# Mean nearest-neighbour distance and surface energy for films with (001) faces

The table lists the mean nearest-neighbour distance and surface energy of 14 films with (001) faces, calculated with MACE-MPA-0 in MACE 0.3.16.

| crystal | crystal structure | film | mean nearest-neighbour distance (Å) | surface energy (J/m²) |
|---|---|---|---|---|
| WSi2(001) | I4/mmm | 7.9 Å | 2.55 | 2.300 |
| MgTa2O6(001) | P4_2/mnm | 13.8 Å | 1.94 | 1.798 |
| Ni2Cu5(001) | C2/m | 14.9 Å | 2.51 | 1.769 |
| NiPt3(001) | C2/c | 4.4 Å | 2.65 | 1.607 |
| TiO2(001) | P4_2/mnm | 7.4 Å | 1.89 | 1.443 |
| LiNiO2(001) | I4_1/amd | 8.3 Å | 1.98 | 1.250 |
| TiN(001) | rock salt | 16.8 Å | 2.08 | 1.248 |
| HfO2(001) | I4_1/amd | 7.8 Å | 2.07 | 1.242 |
| ZrO2(001) | I4_1/amd | 5.4 Å | 2.11 | 1.078 |
| SrZrO3(001) | Pnma | 11.5 Å | 2.14 | 1.044 |
| Al(001) | fcc | 16.1 Å | 2.85 | 0.997 |
| CuAg(001) | C2/m | 4.3 Å | 2.61 | 0.888 |
| ZrSiO4(001) | I4_1/a | 8.0 Å | 1.75 | 0.824 |
| BaO2(001) | I4/mmm | 6.8 Å | 1.85 | 0.366 |

BaO2(001) sits at the bottom in surface energy with 0.366 J/m². WSi2(001) sits at the top with 2.300 J/m². Sorting by the surface energy gives no recognizable order in the mean nearest-neighbour distance. MgTa2O6(001) and Ni2Cu5(001) have nearly the same surface energy (1.798 J/m² and 1.769 J/m²) but clearly different mean nearest-neighbour distance (1.94 Å and 2.51 Å).